### A table of lattice parameter a and bulk modulus for crystals of space group Pmmm that contain platinum

Each row of the table below is one of 17 crystals of space group Pmmm that contain platinum. The columns give the lattice parameter a and bulk modulus, which we calculated with SevenNet-0 in SevenNet.

```
crystal      a (Å)  bulk modulus (GPa)
NiPtRhRu      3.76              253.41
MnCoNiPt      3.70              103.57
MnCoNi5Pt     3.69              191.69
NiCu7Ag2Pt2   3.69              144.79
MnFeNi5Pt     3.61              159.77
Fe2Ni5Pt      3.58              182.70
MnNiPtRu      3.56              197.69
NiPt3S4       3.43              115.79
Mn2PdPt       2.97              168.94
Ni2PdPt       2.72              216.87
FeCoPt2       2.71              217.97
Fe2CoPt       2.69              147.35
Fe2PdPt       2.69              131.94
Co2PdPt       2.67              189.76
Fe2NiPt       2.64              130.93
Co2NiPt       2.62              247.26
CoNi2Pt       2.62              242.77
```

In this set of crystals, the lattice parameter a told us little about the bulk modulus. We saw no clear pattern between them. The lattice parameter a alone did not fix the bulk modulus. For example, Ni2PdPt (2.72 Å) and Fe2CoPt (2.69 Å) were very close in lattice parameter a, but their bulk modulus values, 216.87 GPa and 147.35 GPa, were clearly apart. Looking down the bulk modulus column, we found the largest value for NiPtRhRu (253.41 GPa) and the smallest for MnCoNiPt (103.57 GPa).